Crystals of space group Pm-3m that contain nitrogen and their minimum optical phonon frequency, lattice parameter a and maximum zone-centre phonon frequency without LO shift

UPET calculations with PET-OMat-S supplied the minimum optical phonon frequency, lattice parameter a and maximum zone-centre phonon frequency without LO shift of the 10 crystals of space group Pm-3m that contain nitrogen tabulated below.

```
crystal	min. optical phonon at Γ (cm⁻¹)	a (Å)	max. phonon at Γ, no LO shift (cm⁻¹)
AlSn3N	-198.13	4.774	106.6
Ru4N	-174.77	3.991	357.8
TiCr3N4	87.37	4.159	523.8
Sc3MoN	125.75	4.397	435.2
V3CdN	128.28	4.021	630.9
YTi3N4	158.26	4.435	678.1
Al3InN4	168.09	4.280	728.1
Mg3H3N	178.27	4.220	1002.3
GaAl3N4	214.51	4.123	658.1
Sc3AlN	217.67	4.419	496.4
```

In this set the lattice parameter a is largest for AlSn3N (4.774 Å) and smallest for Ru4N (3.991 Å). No clear relation between maximum zone-centre phonon frequency without LO shift and lattice parameter a appears in this table. Negative entries in this table of phonon frequencies stand for imaginary frequencies, and an imaginary frequency means the structure is not stable as given.